**Calculated maximum atomic spin moment and gap between filled and empty levels across point defects in crystals that contain oxygen**

For 7 point defects in crystals that contain oxygen, we calculated maximum atomic spin moment and gap between filled and empty levels with PBEsol+D3 as implemented in SIESTA, and the results are collected below. The structures used here had already been relaxed with r2SCAN.

| crystal | crystal structure | defect | max. spin moment of an atom (μB) | gap between filled and empty levels (eV) |
|---|---|---|---|---|
| In2O3 | R-3c | 12.5% Cd | 0.2 | 0.0 |
| CaSnO3 | R-3 | 25% Ga | 0.2 | 0.0 |
| SbAsO4 | – | Cl-doped, sheet, cell of 24 atoms | 0.3 | 0.5 |
| ZnCdO2 | P3m1 | N-doped, cell of 32 atoms | 0.4 | 0.0 |
| Li2O | Pnma | 12.5% P | 0.5 | 0.0 |
| LaGaO3 | R-3c | La vacancy, cell of 29 atoms | 0.6 | 0.0 |
| Li2SiO3 | Cmc2_1 | Li-on-Si antisite, cell of 48 atoms | 1.1 | 0.2 |

Sorting the table by gap between filled and empty levels does not bring the maximum atomic spin moment into any clear order.